Calculated distance to the site's neighbours and change in volume per atom for point defects in crystals that contain tin

The table below lists distance to the site's neighbours and change in volume per atom for 7 point defects in crystals that contain tin. All values were calculated with MACE-MPA-0 in MACE.

```
crystal    crystal structure                      defect  mean distance to neighbours (Å)  change in volume (%)
Si2GeSnO8                 Pm  Bi-doped, cell of 48 atoms                           2.1603                   1.6
Sr2SnO4                 Cmce  Bi-doped, cell of 28 atoms                           2.1877                   3.7
Cu2HgSnS4              I-42m  Pb-doped, cell of 32 atoms                           2.6216                   1.0
Ge2SnPb                P-4m2                     6.25% P                           2.6541                  −0.5
Cu3Sn               P6_3/mmc  Fe-doped, cell of 24 atoms                           2.7254                  −0.2
CuAg2Sn                 Pmm2                      25% As                           2.8900                  −1.7
Sn                  I4_1/amd                    3.12% Al                           2.9744                  −1.2
```

The change in volume per atom ranges from −1.7 % for CuAg2Sn with 25% As to 3.7 % for Bi-doped Sr2SnO4. Crystals with a larger distance to the site's neighbours mostly have a smaller change in volume per atom. It is a tendency, not a strict rule. Compare Bi-doped Sr2SnO4 with Bi-doped Si2GeSnO8. Bi-doped Sr2SnO4 has the larger distance to the site's neighbours of the two, 2.1877 Å against 2.1603 Å. Its change in volume per atom is still larger, 3.7 % against 1.6 %.